# Gap between filled and empty levels, distance to the site's neighbours, change in volume per atom and substitution energy for a set of point defects in crystals that contain lithium

For 8 point defects in crystals that contain lithium, the gap between filled and empty levels, distance to the site's neighbours, change in volume per atom and substitution energy were calculated with r2SCAN, using the unnamed plane-wave code, and are collected in the table that follows.

| crystal | crystal structure | defect | gap between filled and empty levels (eV) | mean distance to neighbours (Å) | change in volume (%) | substitution energy (eV) |
|---|---|---|---|---|---|---|
| Li2O | Pnma | Rb-doped, cell of 48 atoms | 5.5 | 2.4904 | 8.7 | 4.02 |
| LiTaO3 | R3c | Na-doped, cell of 40 atoms | 4.2 | 2.3049 | 2.0 | 0.68 |
| NaLi4F5 | I4/mmm | Zn-doped, cell of 50 atoms | 0.8 | 2.2622 | 4.0 | 5.29 |
| Li2PNO2 | Cmc2_1 | Ge-doped, cell of 36 atoms | 0.5 | 1.7871 | 3.1 | 4.68 |
| Li4HN | I4_1/a | O-doped, cell of 24 atoms | 0.0 | 2.0540 | -0.5 | -2.31 |
| LiAuS | Fddd | Zn-doped, cell of 24 atoms | 0.0 | 2.3817 | -0.4 | 3.03 |
| NaLiAg2Cl4 | Pmm2 | Pb-doped, cell of 32 atoms | 0.0 | 2.9957 | 4.2 | 3.30 |
| LiAsSe2 | C2/m | Si-doped, cell of 32 atoms | 0.0 | 2.3567 | -1.6 | 0.16 |

- A higher substitution energy is generally accompanied by a larger change in volume per atom in this table.
- Consider, as a counterexample, Zn-doped NaLi4F5 and Rb-doped Li2O. The substitution energy is 5.29 eV for Zn-doped NaLi4F5 and 4.02 eV for Rb-doped Li2O, whereas the change in volume per atom is 4.0 % and 8.7 %, so the change in volume per atom of Zn-doped NaLi4F5 is smaller despite its higher substitution energy.
- The tendency also fails for Ge-doped Li2PNO2 compared with Pb-doped NaLiAg2Cl4. The substitution energy of Ge-doped Li2PNO2 is higher, 4.68 eV as opposed to 3.30 eV, yet Ge-doped Li2PNO2 has the smaller change in volume per atom, 3.1 % as against 4.2 %.
- Among these crystals, Zn-doped NaLi4F5 has the highest substitution energy and O-doped Li4HN the lowest.

The defects are taken to be neutral, and their energies refer to atoms exchanged with the pure elements.